## Band gaps in crystals of space group P-4m2

With LDA in SIESTA, we calculate the band gaps of 7 crystals of space group P-4m2 and list them below. The structures come from an earlier relaxation with PBEsol. The column of mean atomic mass needs no calculation. We read it off the formula.

| crystal | band gap (eV) | mean atomic mass (u) |
|---|---|---|
| AlBP2 | 0.55 | 25 |
| MnAl2FeSn2 | 0.00 | 67 |
| FeCo3Ni3Pd | 0.00 | 64 |
| Al2Co2NiCu | 0.00 | 49 |
| Si3GeO8 | 4.92 | 24 |
| AlBAs2 | 0.72 | 47 |
| AlBN2 | 2.98 | 16 |

Where the mean atomic mass is higher, the band gap tends to be smaller. The tendency fails for Si3GeO8 against AlBN2: the mean atomic mass of Si3GeO8 is higher (24 u versus 16 u), and still its band gap is larger (4.92 eV versus 2.98 eV). In the series AlBN2 2.98 eV, AlBP2 0.55 eV, AlBAs2 0.72 eV, one element moves down a group, but the band gap neither rises nor falls all the way. LDA usually gives band gaps that are smaller than the measured values.